Crystals of two elements compared by minimum optical phonon frequency and basal-plane product of resistivity and mean free path

The values in the following table, the minimum optical phonon frequency and basal-plane product of resistivity and mean free path of 11 crystals of two elements, were obtained from PBE calculations in GPAW.

| crystal | min. optical phonon at Γ (cm⁻¹) | basal-plane product of resistivity and mean free path (×10⁻¹⁶ Ω m²) |
|---|---|---|
| RhIr (P4/mmm) | 162.50 | 3.644 |
| NiMo (P4/mmm) | 174.80 | 4.893 |
| WMo (P4/mmm) | 79.80 | 5.384 |
| ScB2 (P6/mmm) | 414.53 | 9.387 |
| YB2 (P6/mmm) | 347.46 | 10.537 |
| IrTe2 (CdI2 type) | 116.64 | 11.367 |
| TaNi2 (I4/mmm) | 170.29 | 12.564 |
| LaC2 (I4/mmm) | 273.88 | 14.529 |
| WC (WC type) | 574.22 | 25.168 |
| V2C (CdI2 type) | 213.48 | 25.944 |
| TaGa3 (I4/mmm) | 84.67 | 37.434 |

For these crystals, there is no evident connection between the basal-plane product of resistivity and mean free path and the minimum optical phonon frequency. If we separate the 3 crystals that contain carbon from the rest, their mean basal-plane product of resistivity and mean free path is 21.880 ×10⁻¹⁶ Ω m², compared with 11.901 ×10⁻¹⁶ Ω m² for the rest.